Each of the 11 crystals of 5 elements in this table comes with its volume per atom and band gap, as calculated with PBE in VASP 6.6.1. Measured volumes are usually slightly smaller than those from PBE, so the densities from PBE are usually slightly too low.

| crystal | structure | volume per atom (Å³) | band gap (eV) |
|---|---|---|---|
| Sn2Pb2TeSeS2 | Pm | 29.12 | 0.4 |
| MnGeSb2TeSe4 | Cm | 27.14 | 0.0 |
| BaSrLi2B6S12 | P1 | 22.48 | 2.8 |
| HfSi2PbN4O2 | P1 | 14.83 | 1.5 |
| Ta6NbSbN8O8 | P1 | 13.81 | 2.0 |
| BaSr2TiSn2O9 | P-3m1 | 13.58 | 2.5 |
| YAl2Ga4AsN8 | I-4m2 | 12.76 | 0.0 |
| YScAlBiO6 | R3 | 12.75 | 2.6 |
| LiLaZrTiO6 | P2/m | 12.66 | 1.9 |
| ZrHfTaNbO8 | Cmm2 | 12.51 | 0.0 |
| Zr2Hf2TiWN6 | C2 | 11.27 | 0.0 |

Sorting the crystals by volume per atom does not bring any clear order to their band gaps. The volume per atom barely differs between YAl2Ga4AsN8 (12.76 Å³) and YScAlBiO6 (12.75 Å³), but the band gap clearly does, at 0.0 eV and 2.6 eV. Averaged over the 6 crystals that contain oxygen, the band gap is 1.8 eV. Averaged over all the others, it is 0.6 eV.